### Crystals of space group P4/mmm, calculated mean nearest-neighbour distance, formation energy and degree of spin polarisation near the Fermi level

Each row gives mean nearest-neighbour distance, formation energy and degree of spin polarisation near the Fermi level for one of 6 crystals of space group P4/mmm. The numbers were calculated with AM05, using SIESTA.

| crystal | mean nearest-neighbour distance (Å) | formation energy (eV/atom) | degree of spin polarisation (%) |
|---|---|---|---|
| Fe4Co3Pd | 2.44 | −0.003 | 58 |
| Ba2TaRuO6 | 2.15 | −2.574 | 21 |
| Fe4Co3Ni | 2.42 | 0.014 | 71 |
| Fe4Co3Pt | 2.44 | −0.042 | 55 |
| CrInCN | 2.23 | 0.756 | 58 |
| K2FeCuH6 | 1.87 | 0.013 | 80 |

The degree of spin polarisation near the Fermi level tends to follow the formation energy. Higher values of one mostly come with higher values of the other. The tendency does not hold for CrInCN compared with K2FeCuH6. CrInCN has the higher formation energy, 0.756 eV/atom against 0.013 eV/atom. Its degree of spin polarisation near the Fermi level of 58 % is still lower than the 80 % of K2FeCuH6. Along Fe4Co3Ni 71 %, Fe4Co3Pd 58 %, Fe4Co3Pt 55 %, every step down the group gives a lower value of degree of spin polarisation near the Fermi level.

Calculations of this kind do not show whether all of these crystals can be made. Some of them exist only on paper.